PET-OMAD-S calculations in UPET supply the Debye temperature and mean nearest-neighbour distance for the 11 crystals that contain calcium of this table.

```json
[
  {"crystal": "Sr2Ca", "structure": "C2/c", "elastic Debye temperature (K)": 153.0, "mean nearest-neighbour distance (Å)": 4.0163},
  {"crystal": "SrCaSbI", "structure": "Pmmm", "elastic Debye temperature (K)": 205.1, "mean nearest-neighbour distance (Å)": 3.1608},
  {"crystal": "Ca2CdSb", "structure": "Amm2", "elastic Debye temperature (K)": 236.4, "mean nearest-neighbour distance (Å)": 3.0878},
  {"crystal": "CaIr2", "structure": "cubic Laves", "elastic Debye temperature (K)": 284.6, "mean nearest-neighbour distance (Å)": 2.7982},
  {"crystal": "Sr2CaBiN", "structure": "P4/mmm", "elastic Debye temperature (K)": 294.6, "mean nearest-neighbour distance (Å)": 2.7185},
  {"crystal": "CaCu2Pt3", "structure": "Cmmm", "elastic Debye temperature (K)": 287.2, "mean nearest-neighbour distance (Å)": 2.6238},
  {"crystal": "Ca2YPC", "structure": "P4/mmm", "elastic Debye temperature (K)": 488.9, "mean nearest-neighbour distance (Å)": 2.5789},
  {"crystal": "CaZrPN", "structure": "R3m", "elastic Debye temperature (K)": 505.7, "mean nearest-neighbour distance (Å)": 2.4364},
  {"crystal": "Ca4ZnCdN4", "structure": "Cmmm", "elastic Debye temperature (K)": 415.1, "mean nearest-neighbour distance (Å)": 2.1124},
  {"crystal": "Ca2Nb2O7", "structure": "C2/m", "elastic Debye temperature (K)": 385.5, "mean nearest-neighbour distance (Å)": 1.9362},
  {"crystal": "CaZnW2O8", "structure": "P2", "elastic Debye temperature (K)": 300.6, "mean nearest-neighbour distance (Å)": 1.8928}
]
```

The Debye temperature ranges from 153.0 K for Sr2Ca to 505.7 K for CaZrPN. In most cases, a crystal with a higher Debye temperature has a smaller mean nearest-neighbour distance. Ca2YPC has a higher Debye temperature than CaZnW2O8 (488.9 K against 300.6 K). Its mean nearest-neighbour distance, at 2.5789 Å, is nevertheless larger than the 1.8928 Å of CaZnW2O8. Crystals that contain strontium, 3 in number, average 217.6 K in Debye temperature. The remaining ones average 363.0 K.